Below are 12 films with (001) faces with their work function, density of states near the Fermi level and mean nearest-neighbour distance. The values come from calculations with PBEsol, run in Quantum ESPRESSO.

```
crystal,crystal structure,film,work function (eV),DOS within 0.2 eV of the Fermi level (states/eV per atom),mean nearest-neighbour distance (Å)
Zr3CN2(001),Immm,9.8 Å,2.64,0.424,2.218
La(001),fcc,10.3 Å,2.81,1.893,3.545
LiCoAs(001),P4/nmm,6.1 Å,3.05,0.855,2.440
LaSi(001),–,"12 Å, La at the surface",3.20,0.934,2.756
ZrTaC2(001),–,"9 Å, Zr at the surface",3.24,0.245,2.214
Ta2B(001),Pbcn,11.3 Å,3.79,0.587,2.193
Fe(001),bcc,4.3 Å,3.94,1.181,2.413
HfSn(001),P2_13,8.4 Å,3.96,0.754,2.901
Nb2W(001),Fmmm,13.7 Å,4.57,0.917,2.740
TiAu4(001),I4/m,7.9 Å,4.64,0.636,2.728
VO2(001),rutile,5.6 Å,4.80,0.491,1.773
CuS2(001),Pa-3,11.4 Å,5.15,0.492,2.149
```

The largest value of the mean nearest-neighbour distance is 3.545 Å, for La(001). The smallest is 1.773 Å, for VO2(001). Crystals with a higher density of states near the Fermi level mostly have a larger mean nearest-neighbour distance. The tendency does not hold for Fe(001) and HfSn(001). The density of states near the Fermi level of Fe(001) is higher (1.181 states/eV per atom, against 0.754 states/eV per atom for HfSn(001)). Its mean nearest-neighbour distance is smaller (2.413 Å, against 2.901 Å).